The table lists distance to the site's neighbours, change in volume per atom and density of states near the Fermi level for 11 point defects in crystals that contain nitrogen, calculated with WC in Quantum ESPRESSO 7.5.

| crystal | crystal structure | defect | mean distance to neighbours (Å) | change in volume (%) | DOS within 0.4 eV of the Fermi level (states/eV per atom) |
|---|---|---|---|---|---|
| Hf4CN3 | Cmmm | 25% Zr | 2.294 | 0.95 | 0.26 |
| ZrHf3N4 | Pmmm | 25% C | 2.266 | 2.01 | 0.28 |
| HfNb5N6 | P-6m2 | 16.7% C | 2.193 | 1.03 | 0.28 |
| ZrHf2TiN4 | P2/m | 25% O | 2.323 | 0.84 | 0.36 |
| Zr4HfN5 | I4/mmm | 25% Ti | 2.223 | −3.57 | 0.36 |
| TiN | rock salt | 12.5% Nb | 2.153 | 1.78 | 0.39 |
| WN | WC type | 12.5% B | 2.200 | 0.92 | 0.44 |
| WMoN2 | P3m1 | 12.5% S | 2.493 | 4.96 | 0.47 |
| NbN | NiAs type | 25% F | 2.531 | 8.22 | 0.54 |
| VN | NiAs type | 25% S | 2.332 | 11.86 | 0.61 |
| CrFeN2 | P3m1 | 25% S | 2.203 | 8.47 | 0.74 |

Of all entries, VN with 25% S has the largest change in volume per atom, 11.86 %, and Zr4HfN5 with 25% Ti the smallest change in volume per atom, −3.57 %. On the whole, change in volume per atom follows density of states near the Fermi level: the higher the density of states near the Fermi level, the larger the change in volume per atom, with exceptions.

WN with 12.5% B and ZrHf3N4 with 25% C go against this: WN with 12.5% B has the higher density of states near the Fermi level (0.44 states/eV per atom against 0.28 states/eV per atom) but the smaller change in volume per atom (0.92 % against 2.01 %). Zr4HfN5 with 25% Ti is another exception: its density of states near the Fermi level is higher than that of Hf4CN3 with 25% Zr (0.36 states/eV per atom against 0.26 states/eV per atom), yet its change in volume per atom is smaller (−3.57 % against 0.95 %). Crystals that contain hafnium (5 of them) average 0.25 % in change in volume per atom. The others average 6.04 %.